The density of states near the Fermi level, substitution energy and distance to the site's neighbours of point defects in crystals that contain selenium

Collected here are the density of states near the Fermi level, substitution energy and distance to the site's neighbours of 8 point defects in crystals that contain selenium, as obtained from PBE+D3(BJ) calculations in VASP 6.6.1.

```json
[
  {"crystal": "NbWTe2Se2", "crystal structure": "P-6m2", "defect": "In-doped, cell of 24 atoms", "DOS within 0.4 eV of the Fermi level (states/eV per atom)": 0.633, "substitution energy (eV)": 2.5, "mean distance to neighbours (Å)": 2.93},
  {"crystal": "TiSn2Se5S", "crystal structure": "Cm", "defect": "Bi-doped, cell of 27 atoms", "DOS within 0.4 eV of the Fermi level (states/eV per atom)": 0.290, "substitution energy (eV)": 0.5, "mean distance to neighbours (Å)": 2.83},
  {"crystal": "ZrHf2TaSe8", "crystal structure": "P2/m", "defect": "Sn-doped, cell of 24 atoms", "DOS within 0.4 eV of the Fermi level (states/eV per atom)": 0.279, "substitution energy (eV)": 3.5, "mean distance to neighbours (Å)": 2.72},
  {"crystal": "Pt3Te2Se3S", "crystal structure": "P3m1", "defect": "Sb-doped, cell of 36 atoms", "DOS within 0.4 eV of the Fermi level (states/eV per atom)": 0.331, "substitution energy (eV)": 0.1, "mean distance to neighbours (Å)": 2.65},
  {"crystal": "ZrTeSe", "crystal structure": "P-3m1", "defect": "As-doped, cell of 24 atoms", "DOS within 0.4 eV of the Fermi level (states/eV per atom)": 0.280, "substitution energy (eV)": 1.5, "mean distance to neighbours (Å)": 2.64},
  {"crystal": "TiSnSe2S2", "crystal structure": "P3m1", "defect": "In-doped, cell of 24 atoms", "DOS within 0.4 eV of the Fermi level (states/eV per atom)": 0.277, "substitution energy (eV)": 0.4, "mean distance to neighbours (Å)": 2.59},
  {"crystal": "Ti2Se3S", "crystal structure": "P3m1", "defect": "W-doped, cell of 24 atoms", "DOS within 0.4 eV of the Fermi level (states/eV per atom)": 0.517, "substitution energy (eV)": 1.8, "mean distance to neighbours (Å)": 2.54},
  {"crystal": "TaWSe2S2", "crystal structure": "P-6m2", "defect": "Ga-doped, cell of 24 atoms", "DOS within 0.4 eV of the Fermi level (states/eV per atom)": 0.301, "substitution energy (eV)": 3.7, "mean distance to neighbours (Å)": 2.50}
]
```

Here, density of states near the Fermi level and substitution energy vary without any clear connection between them. A mean substitution energy of 0.9 eV is found for the 3 crystals that contain titanium, compared with 2.3 eV for the others.

All defects considered here are neutral. Their energies refer to atoms exchanged with the pure elements.